Calculated Fermi velocity and volume per atom for crystals of the CsCl type

This data set contains 9 crystals of the CsCl type. For each, GPAW 26.7.0 with PBE+D3(BJ) provides the calculated Fermi velocity and volume per atom.

| crystal | mean Fermi velocity (×10⁵ m/s) | volume per atom (Å³) |
|---|---|---|
| CdAg | 14.6 | 18.27 |
| ZnAg | 14.1 | 15.23 |
| AlSn | 13.5 | 21.66 |
| BiI | 8.1 | 31.48 |
| LuAu | 7.3 | 21.29 |
| LuAg | 6.3 | 21.73 |
| LuHg | 5.4 | 23.53 |
| LaMg | 3.8 | 29.60 |
| LuMg | 3.7 | 24.62 |

BiI has the largest volume per atom in the table, at 31.48 Å³, and ZnAg has the smallest, at 15.23 Å³. The data show a tendency for the volume per atom to fall as the Fermi velocity rises, so crystals with a higher Fermi velocity mostly show a smaller volume per atom. Compare BiI with LuHg: BiI has a higher Fermi velocity (8.1 ×10⁵ m/s against 5.4 ×10⁵ m/s), and still its volume per atom is larger (31.48 Å³ against 23.53 Å³). The 3 crystals that contain silver have a mean volume per atom of 18.41 Å³. The others average 25.36 Å³.